**Calculated Fermi velocity and volume per atom for crystals with the fluorite structure that contain silicon**

This table holds calculated Fermi velocity and volume per atom for 8 crystals with the fluorite structure that contain silicon. The method was PBEsol, and the unnamed program.

| crystal | mean Fermi velocity (×10⁵ m/s) | volume per atom (Å³) |
|---|---|---|
| MoSi2 | 4.29 | 16.253 |
| CrSi2 | 3.96 | 14.605 |
| NiSi2 | 6.64 | 13.042 |
| SiGe2 | 11.88 | 19.100 |
| CaSi2 | 6.14 | 22.980 |
| PdSi2 | 7.80 | 15.860 |
| PtSi2 | 6.54 | 15.906 |
| CoSi2 | 7.55 | 12.492 |

The volume per atom ranges from 12.492 Å³ for CoSi2 to 22.980 Å³ for CaSi2. The values of the Fermi velocity and of the volume per atom appear unrelated in this table. The series NiSi2 13.042 Å³, PdSi2 15.860 Å³, PtSi2 15.906 Å³ replaces one element by the next heavier member of its group each time. The volume per atom increases at every step.